This entry covers 11 crystals that contain titanium. Their volume per atom and density were calculated with AM05, using VASP 6.6.1. The mean atomic mass is given for reference. It follows from the formula alone.

| crystal | structure | volume per atom (Å³) | density (g/cm³) | mean atomic mass (u) |
|---|---|---|---|---|
| Ti2CO | R-3m | 9.797 | 5.244 | 30.94 |
| HfTi3O8 | C2/m | 10.883 | 5.723 | 37.51 |
| TiCd2GeO6 | R3 | 11.714 | 6.256 | 44.13 |
| TiAu2MoO6 | P4/mmm | 11.719 | 8.980 | 63.38 |
| TiWMo2Si8 | I-4m2 | 13.304 | 6.743 | 54.02 |
| TiOs | CsCl type | 14.281 | 13.843 | 119.05 |
| TiIr | CsCl type | 14.586 | 13.666 | 120.04 |
| TiMo | CsCl type | 15.235 | 7.838 | 71.91 |
| Ti3Ga | P6_3/mmc | 15.720 | 5.633 | 53.33 |
| TiTaAlW | F-43m | 15.932 | 11.455 | 109.91 |
| TiTa | P4/mmm | 17.250 | 11.013 | 114.41 |

Where the mean atomic mass is higher, the volume per atom is mostly larger too. TiOs has a higher mean atomic mass than Ti3Ga, at 119.05 u against 53.33 u. Yet its volume per atom is smaller, at 14.281 Å³ against 15.720 Å³. Split the table into the 4 crystals that contain oxygen and the rest. The mean volume per atom is 11.028 Å³ for the first group and 15.187 Å³ for the second. The volume per atom is largest for TiTa, with 17.250 Å³. It is smallest for Ti2CO, with 9.797 Å³.